Ionisation energy and band gap of films that contain magnesium

The table lists 15 films that contain magnesium with their ionisation energy and band gap. All values were calculated with PBE in CP2K 2026.2. Structural relaxation was done first, with PBEsol, not with the method used for the values here.

| crystal | crystal structure | film | ionisation energy (eV) | band gap (eV) |
|---|---|---|---|---|
| MgScGaO4(11-20) | R3m | 4.9 Å | 5.650 | 3.1 |
| Mg2P2O7(110) | C2/m | 10.0 Å | 7.318 | 4.9 |
| Mg3ZnO4(010) | C2/m | 7.5 Å | 4.655 | 1.3 |
| Mg3Zn5Ge2O10(11-20) | – | 8 Å, Ge at the surface | 5.734 | 2.2 |
| CaMgSi(001) | Pnma | 8.2 Å | 2.696 | 0.2 |
| Mg4SiGe(11-20) | R-3m | 4.5 Å | 3.777 | 0.5 |
| MgTiO3(0001) | R-3 | 9.2 Å | 5.918 | 3.7 |
| SrMgS2(001) | – | 10 Å, Sr at the surface | 4.685 | 2.2 |
| MgZnCdO3(010) | Cm | 5.0 Å | 5.468 | 1.5 |
| LiMgN(001) | Pnma | 12.5 Å | 2.779 | 0.5 |
| CaLi4MgSi2(11-20) | R3m | 6.7 Å | 3.513 | 0.2 |
| Mg3Zn2HgO6(100) | C2 | 4.9 Å | 5.805 | 1.5 |
| MgGeN2(11-20) | P3m1 | 9.6 Å | 4.895 | 0.7 |
| MgAlInO4(11-20) | R3m | 6.6 Å | 5.992 | 2.0 |
| CaMgTe2(11-20) | P3m1 | 4.7 Å | 4.899 | 2.2 |

Mg2P2O7(110) has the highest ionisation energy in the table, at 7.318 eV. CaMgSi(001) has the lowest ionisation energy, at 2.696 eV. Here ionisation energy and band gap mostly rise together. A higher ionisation energy usually comes with a larger band gap. MgAlInO4(11-20) is an exception. Its ionisation energy is higher than that of MgScGaO4(11-20) (5.992 eV against 5.650 eV). Yet its band gap is smaller: 2.0 eV against 3.1 eV. Compare MgTiO3(0001) and Mg3Zn2HgO6(100). The ionisation energy is nearly equal, 5.918 eV against 5.805 eV, but the band gap is not: 3.7 eV for MgTiO3(0001), 1.5 eV for Mg3Zn2HgO6(100). Split the table in two. The 3 crystals that contain silicon have a mean ionisation energy of 3.329 eV. The others have a mean of 5.316 eV.